For 11 crystals of space group I-42m, the lattice parameter a and band gap were computed at the r2SCAN+SOC level with the unnamed plane-wave code. The results are collected in the table. Mean atomic masses are obtained from the formulas alone and were not calculated.

```
crystal     a (Å)  band gap (eV)  mean atomic mass (u)
Cu3SbS4     5.371          0.000                  55.1
K3VO4       5.596          4.185                  29.0
Cu2HgPbTe4  6.285          0.000                 130.7
Mg2GaAgTe4  6.435          1.528                  92.1
Cu2HgGeS4   5.494          0.304                  66.1
CaRu4Sn6    6.888          0.000                 105.1
Na3VO4      4.987          4.325                  23.0
CdAg2SnTe4  6.459          0.000                 119.7
Hf3TiO8     5.010          3.874                  59.3
CdAg2GeTe4  6.363          0.000                 113.9
Cu2ZnSnS4   5.404          0.319                  54.9
```

The mean band gap amounts to 4.128 eV among the 3 crystals that contain oxygen and to 0.269 eV among the rest. Where the band gap is larger, the mean atomic mass is, as a rule, lower. Against this trend, the mean atomic mass of Mg2GaAgTe4 (92.1 u) is higher than that of Cu3SbS4 (55.1 u), even though the band gap of Mg2GaAgTe4 (1.528 eV) is larger than that of Cu3SbS4 (0.000 eV). A further exception is given by Hf3TiO8 and Cu2ZnSnS4. The band gap of Hf3TiO8 (3.874 eV) is larger than that of Cu2ZnSnS4 (0.319 eV), yet the mean atomic mass of Hf3TiO8 (59.3 u) is higher than that of Cu2ZnSnS4 (54.9 u).